We calculate the phonon-limited resistivity at 300 K, lattice parameter b, shear modulus and lattice parameter c of 6 crystals of space group Pm with PBEsol, using the unnamed plane-wave code, and collect the values in the table below.

```
crystal     resistivity from phonons at 300 K (μΩ cm)  b (Å)  shear modulus (GPa)  c (Å)
HfTi2NiSi4                                      84.04  3.735                   58  6.509
Zr2TiNiSi4                                      71.56  3.870                   37  6.281
Ta2VCN2                                         27.84  2.830                  160  5.141
Ta2NbCN2                                        23.78  2.911                  172  5.252
ZrHfTi2Si4                                      21.45  3.689                  103  6.704
Ta2WCN2                                         16.06  2.873                  184  5.206
```

The highest phonon-limited resistivity at 300 K belongs to HfTi2NiSi4 (84.04 μΩ cm), the lowest to Ta2WCN2 (16.06 μΩ cm). Ranking the crystals by phonon-limited resistivity at 300 K and by shear modulus gives broadly opposite orders, with a higher phonon-limited resistivity at 300 K usually meaning a lower shear modulus. The tendency does not hold between HfTi2NiSi4 and Zr2TiNiSi4: the phonon-limited resistivity at 300 K is 84.04 μΩ cm for HfTi2NiSi4 and 71.56 μΩ cm for Zr2TiNiSi4, but the shear modulus is 58 GPa for HfTi2NiSi4 and 37 GPa for Zr2TiNiSi4, so HfTi2NiSi4 has the higher shear modulus. Whether each of these crystals can actually be made lies outside what such calculations show, and some exist only on paper.